## Computed values of electron affinity and band gap for films with (11-20) faces that contain tellurium

Values of electron affinity and band gap are given for 20 films with (11-20) faces that contain tellurium. All were obtained from PBEsol calculations performed with GPAW.

```
crystal              crystal structure                     film  electron affinity (eV)  band gap (eV)
Mg3HgTe2S2(11-20)                 P3m1                    4.3 Å                   3.274           2.63
Mg4TeSeS2(11-20)                  P3m1                    8.4 Å                   3.352           2.46
Mg5Zn5Te4Se6(11-20)                  –  10 Å, Te at the surface                   3.536           2.22
Zn2Cd2TeS3(11-20)                    –   8 Å, Te at the surface                   3.651           2.18
ZnTe(11-20)                   wurtzite                    8.6 Å                   3.245           2.13
Zn2HgTe3(11-20)                   P3m1                    4.4 Å                   3.379           1.90
MgCdTe2(11-20)                     R3m                    6.9 Å                   3.580           1.89
K4TeSe(11-20)                     R-3m                   11.1 Å                   1.941           1.83
MgHgTeSe(11-20)                   P3m1                    6.7 Å                   4.126           1.57
ZnCd2Te2Se(11-20)                 P3m1                    6.6 Å                   3.860           1.50
InAuTe2(11-20)                     R3m                    4.5 Å                   3.987           1.36
TlBiTeSe(11-20)                    R3m                    4.4 Å                   3.571           1.22
Cd2HgTeS2(11-20)                  P3m1                    8.6 Å                   4.270           1.18
Mg3Te2S(11-20)                   P-3m1                    8.0 Å                   3.760           1.18
SnPbTe2(11-20)                    R-3m                    4.5 Å                   3.744           0.80
Hg3Te2Se(11-20)                   P3m1                    6.8 Å                   4.295           0.74
Ge2TeSe(11-20)                     R3m                    8.2 Å                   4.156           0.56
MnZnTe2(11-20)                     R3m                    4.3 Å                   4.243           0.51
GaCuTeS(11-20)                     R3m                    6.0 Å                   4.680           0.27
NaSbTe2(11-20)                    R-3m                    6.5 Å                   4.195           0.17
```

The electron affinity ranges from 1.941 eV for K4TeSe(11-20) to 4.680 eV for GaCuTeS(11-20). Crystals with a larger electron affinity generally have a smaller band gap. Although Mg5Zn5Te4Se6(11-20) has a larger electron affinity than K4TeSe(11-20) (3.536 eV and 1.941 eV), its band gap of 2.22 eV is larger than the 1.83 eV of K4TeSe(11-20). MgHgTeSe(11-20) and Ge2TeSe(11-20) have nearly the same electron affinity (4.126 eV and 4.156 eV) but clearly different values of band gap (1.57 eV and 0.56 eV).